The table lists the density, mean nearest-neighbour distance and effective electron mass of 6 crystals of three elements. All values were calculated with PBEsol+U in SIESTA.

| crystal | density (g/cm³) | mean nearest-neighbour distance (Å) | electron mass (mₑ) |
|---|---|---|---|
| CaCo2Se4 (spinel) | 5.21 | 2.493 | 0.470 |
| Nb2MoO8 (Cmm2) | 4.44 | 1.860 | 1.132 |
| NaReO4 (I4_1/a) | 5.56 | 1.867 | 2.916 |
| CaSnO3 (R-3) | 5.06 | 2.125 | 0.365 |
| Ta2MoO8 (Cmm2) | 6.41 | 1.888 | 0.631 |
| V2MoO8 (Cmm2) | 3.80 | 1.745 | 0.849 |

As a rule of thumb, a larger mean nearest-neighbour distance comes with a smaller effective electron mass in this table. Some crystals do not follow it. One exception is NaReO4. It has a larger mean nearest-neighbour distance than V2MoO8 (1.867 Å against 1.745 Å), but its effective electron mass is larger (2.916 mₑ against 0.849 mₑ). Among these crystals, the effective electron mass of NaReO4 is largest, at 2.916 mₑ. The effective electron mass of CaSnO3 is smallest, at 0.365 mₑ. A similar mean nearest-neighbour distance does not mean a similar effective electron mass. NaReO4 and Ta2MoO8 have 1.867 Å and 1.888 Å, but 2.916 mₑ and 0.631 mₑ. Down the group, the effective electron mass shows no steady trend: V2MoO8 0.849 mₑ, Nb2MoO8 1.132 mₑ, Ta2MoO8 0.631 mₑ.